Crystals that contain phosphorus: minimum direct gaps

For this table we took 6 crystals that contain phosphorus and ran PBEsol+D3(BJ) calculations in GPAW 26.7.0 to get their minimum direct gaps. Before any of this, the crystal structures had been relaxed with r2SCAN+D3(BJ). The mean atomic mass was simply worked out from each formula and was not part of the calculated results.

```json
[
  {"crystal": "PI3", "structure": "R-3", "minimum direct gap (eV)": 2.09, "mean atomic mass (u)": 103},
  {"crystal": "Sn2AsPCl2", "structure": "Pm", "minimum direct gap (eV)": 1.49, "mean atomic mass (u)": 69},
  {"crystal": "SiPCl", "structure": "Cc", "minimum direct gap (eV)": 0.82, "mean atomic mass (u)": 32},
  {"crystal": "AsPO4", "structure": "Pnma", "minimum direct gap (eV)": 4.91, "mean atomic mass (u)": 28},
  {"crystal": "AlB4P2N3", "structure": "Cm", "minimum direct gap (eV)": 1.59, "mean atomic mass (u)": 17},
  {"crystal": "B2PN", "structure": "Amm2", "minimum direct gap (eV)": 1.14, "mean atomic mass (u)": 17}
]
```

Put side by side, mean atomic mass and minimum direct gap showed no clear relation for these crystals. For minimum direct gap, the range ran from 0.82 eV for SiPCl up to 4.91 eV for AsPO4.